The table lists the change in volume per atom and maximum gap near the Fermi level of 8 point defects in crystals that contain vanadium. All values were calculated with r2SCAN in VASP 6.6.1.

| crystal | crystal structure | defect | change in volume (%) | max. gap near the Fermi level (eV) |
|---|---|---|---|---|
| YVO4 | I4_1/a | Hf-doped, cell of 24 atoms | 2.522 | 2.81 |
| BiVO4 | I4_1/amd | Cd-doped, cell of 36 atoms | -2.274 | 2.58 |
| LaVO4 | I4_1/amd | 12.5% N | 1.711 | 1.33 |
| Mg2VBr6 | P-31m | 16.7% Se | -1.874 | 0.93 |
| VCoSi | half-Heusler | 25% Pd | 5.303 | 0.71 |
| VAg3O4 | C2/c | Pb-doped, cell of 32 atoms | 1.986 | 0.53 |
| TiVO3 | R3c | 12.5% Pb | 3.213 | 0.26 |
| TaVO5 | Pmm2 | 5% N | 0.188 | 0.25 |

The largest value of the maximum gap near the Fermi level is 2.81 eV, for Hf-doped YVO4. The smallest is 0.25 eV, for TaVO5 with 5% N. Knowing the maximum gap near the Fermi level does not help to predict the change in volume per atom in this set.